### A table of gap between filled and empty levels and maximum atomic spin moment for point defects in crystals that contain oxygen

For 6 point defects in crystals that contain oxygen, the gap between filled and empty levels and maximum atomic spin moment were calculated with PBEsol. The calculations were done in CP2K. The table shows the results. These calculations start from structures that had already been relaxed with PBE.

```
crystal  crystal structure                                      defect  gap between filled and empty levels (eV)  max. spin moment of an atom (μB)
Zn3CdO4               P3m1  Zn vacancy (site 1 of 3), cell of 31 atoms                                      0.00                               0.0
ScBiO3                 R3c                  Sn-doped, cell of 30 atoms                                      0.10                               0.5
ZrP2O7                Pa-3                  Cl-doped, cell of 40 atoms                                      0.58                               0.5
Al2O3                  R-3                  Si-doped, cell of 40 atoms                                      0.00                               0.6
ZrHfO4               P-4m2                Hf vacancy, cell of 23 atoms                                      0.16                               0.8
BaZrO3    cubic perovskite                                    14.3% Fe                                      0.00                               3.4
```

The mean gap between filled and empty levels differs between two groups. It is 0.25 eV for the 3 crystals that contain zirconium. It is 0.03 eV for the others. Knowing the maximum atomic spin moment of a crystal in this table does not help much to guess its gap between filled and empty levels.